Here are the formation energy, density and volume per atom of 17 crystals of space group Pmmm, as obtained from PBE calculations with CP2K. The mean atomic mass is not a calculated result. It follows directly from the chemical formula.

| crystal | formation energy (eV/atom) | density (g/cm³) | volume per atom (Å³) | mean atomic mass (u) |
|---|---|---|---|---|
| IrWO4 | -1.3214 | 10.90 | 11.170 | 73.34 |
| Al4NiPt2Ru | -0.8313 | 9.93 | 13.748 | 82.23 |
| TiTaNb2 | 0.0362 | 9.61 | 17.918 | 103.66 |
| ZrHfSiGe | -0.5310 | 8.22 | 18.714 | 92.61 |
| HfTiSiGe | -0.4550 | 7.95 | 17.078 | 81.77 |
| TaAlB4 | -0.3256 | 7.89 | 8.809 | 41.86 |
| SrHfTiPbO6 | -2.8612 | 7.71 | 13.299 | 61.72 |
| HfTi2WO8 | -2.8106 | 7.11 | 11.412 | 48.84 |
| ScGa2InN4 | -0.3303 | 6.52 | 11.309 | 44.41 |
| Zr2SiGe | -0.5796 | 6.20 | 18.957 | 70.79 |
| Li2HfV | 0.4107 | 5.79 | 17.448 | 60.83 |
| AlCuPbAs2 | 0.1916 | 5.53 | 26.879 | 89.51 |
| ZrTi2VSi4 | -0.4353 | 4.81 | 15.129 | 43.78 |
| ZnAl6Pd | -0.2017 | 4.38 | 15.814 | 41.71 |
| LiInS2 | -0.5919 | 3.05 | 25.280 | 46.47 |
| LiGaS2 | -0.6214 | 2.60 | 22.465 | 35.20 |
| LiAlS2 | -0.8961 | 1.88 | 21.660 | 24.51 |

There is a tendency for the density to be higher where the mean atomic mass is higher. Compare AlCuPbAs2 with TaAlB4: at 89.51 u against 41.86 u, the mean atomic mass of AlCuPbAs2 is higher, while its density of 5.53 g/cm³ is lower than the 7.89 g/cm³ of TaAlB4.

Although the atoms in AlCuPbAs2 are heavier, AlCuPbAs2 has the lower density because they take up more room, 26.879 Å³ per atom compared with 8.809 Å³ for TaAlB4. Since density is mean atomic mass over volume per atom, that accounts for it fully. The series LiAlS2 1.88 g/cm³, LiGaS2 2.60 g/cm³, LiInS2 3.05 g/cm³ changes one element down a group, and the density increases at every step. Volumes from PBE usually come out slightly larger than measured ones, which makes the densities slightly too low. These results do not establish that all the crystals can be made, and some of them have only been described on paper.